## Computed maximum atomic spin moment and maximum gap near the Fermi level for a set of point defects in crystals that contain germanium

This section collects the maximum atomic spin moment and maximum gap near the Fermi level of 9 point defects in crystals that contain germanium. Every value was obtained from RPBE calculations carried out in VASP. The crystal structures used here had been relaxed beforehand with PBE.

| crystal | crystal structure | defect | max. spin moment of an atom (μB) | max. gap near the Fermi level (eV) |
|---|---|---|---|---|
| SiGe2PbO8 | C2 | 6.25% N | 0.6 | 1.9 |
| SiGe3O8 | P2 | F interstitial, cell of 25 atoms | 0.5 | 0.9 |
| Zr2SiGeO8 | I-4 | Zr vacancy (site 1 of 2), cell of 23 atoms | 0.5 | 3.4 |
| Ge2SiN4 | Cc | Si vacancy, cell of 27 atoms | 0.5 | 1.4 |
| GeSe2 | I-42d | P-doped, cell of 24 atoms | 0.3 | 1.0 |
| Si2GeO6 | C2 | In-doped, cell of 36 atoms | 0.2 | 4.0 |
| GeSb2Te2Se2 | – | Ge-on-Sb antisite (next to 6 Te), sheet, cell of 28 atoms | 0.1 | 0.7 |
| SiGeS4 | I-4 | B-doped, cell of 30 atoms | 0.1 | 2.2 |
| Si5GeN8 | I-4 | In-doped, cell of 28 atoms | 0.1 | 2.6 |

At 4.0 eV, the maximum gap near the Fermi level of In-doped Si2GeO6 is largest among these crystals, and at 0.7 eV, that of the Ge-on-Sb antisite in GeSb2Te2Se2 is smallest. Comparing the maximum atomic spin moment with the maximum gap near the Fermi level across the table reveals no clear trend.